## Crystals with the hcp structure: lattice parameter a, density, density of states near the Fermi level and Fermi velocity

The lattice parameter a, density, density of states near the Fermi level and Fermi velocity of 9 crystals with the hcp structure were calculated with PBE in ABINIT and are gathered in the table that follows.

```
crystal   a (Å)  density (g/cm³)  DOS within 0.2 eV of the Fermi level (states/eV per atom)  mean Fermi velocity (×10⁵ m/s)
Ni       2.4910              8.9                                                       2.06                            2.10
Nb       2.8695              8.3                                                       1.41                            4.70
Cs       5.5497              1.9                                                       1.25                            5.29
Zr       3.2304              6.5                                                       1.03                            2.88
Tc       2.7526             11.3                                                       1.01                            4.99
Co       2.4925              9.0                                                       0.89                            3.62
Os       2.7553             22.1                                                       0.60                            7.66
Li       3.0599              0.6                                                       0.49                            7.64
Al       2.8389              2.7                                                       0.41                           15.13
```

There is a broad tendency for the density to move opposite to the lattice parameter a, so that a larger lattice parameter a mostly comes with a lower density. Among the crystals that break the pattern are Os and Ni, where a larger lattice parameter a for Os (2.7553 Å against 2.4910 Å) goes with a higher density (22.1 g/cm³ against 8.9 g/cm³). At 5.5497 Å, the lattice parameter a of Cs is the largest listed, whereas that of Ni, at 2.4910 Å, is the smallest. A near match in lattice parameter a (2.7526 Å for Tc, 2.7553 Å for Os) does not carry over to the density, which is 11.3 g/cm³ for Tc and 22.1 g/cm³ for Os.